# Defect formation energy and density of states near the Fermi level of boron vacancies in crystals that contain boron

Calculations with PBEsol in VASP yielded the defect formation energy and density of states near the Fermi level of 13 boron vacancies in crystals that contain boron, which are listed below.

```
crystal      crystal structure                                                                             defect  defect formation energy (eV)  DOS within 0.4 eV of the Fermi level (states/eV per atom)
Sc2BC2                  I4/mmm              B vacancy, −0.75% biaxial strain in the (001) plane, cell of 24 atoms                           3.9                                                       0.37
TaVBe2B2                 P-6m2                                                        B vacancy, cell of 23 atoms                           3.2                                                       0.32
MoB4                      Immm                                                        B vacancy, cell of 39 atoms                           2.5                                                       0.19
LaCo2B2                 I4/mmm                                                        B vacancy, cell of 24 atoms                           2.5                                                       0.58
TaMnB4                     R3m  B vacancy (site 2 of 4), +1% biaxial strain in the (0001) plane, cell of 23 atoms                           2.4                                                       0.45
CsB3C5                    Amm2                                  B vacancy (next to 2 B and 1 C), cell of 35 atoms                           2.2                                                       0.16
WMoB                      P3m1                                                        B vacancy, cell of 26 atoms                           2.2                                                       0.50
BaIr2B2                 I4/mmm                                                        B vacancy, cell of 24 atoms                           2.1                                                       0.40
Ti4BS2N                  P-3m1                                                        B vacancy, cell of 31 atoms                           1.8                                                       0.40
FeCoB                     Fmmm                                                        B vacancy, cell of 35 atoms                           1.6                                                       0.88
Li4Pd3Pt3B2               P2_1                                          B vacancy (site 1 of 2), cell of 23 atoms                           1.1                                                       0.32
Fe2MoB4                   Immm                                          B vacancy (5-fold site), cell of 34 atoms                           0.9                                                       0.58
Hf4BN3                   Pm-3m                                                        B vacancy, cell of 31 atoms                           0.9                                                       0.28
```

In the present data, the defect formation energy gives no reliable indication of the density of states near the Fermi level.

All defects are neutral, and their energies refer to the exchange of atoms with the pure elements.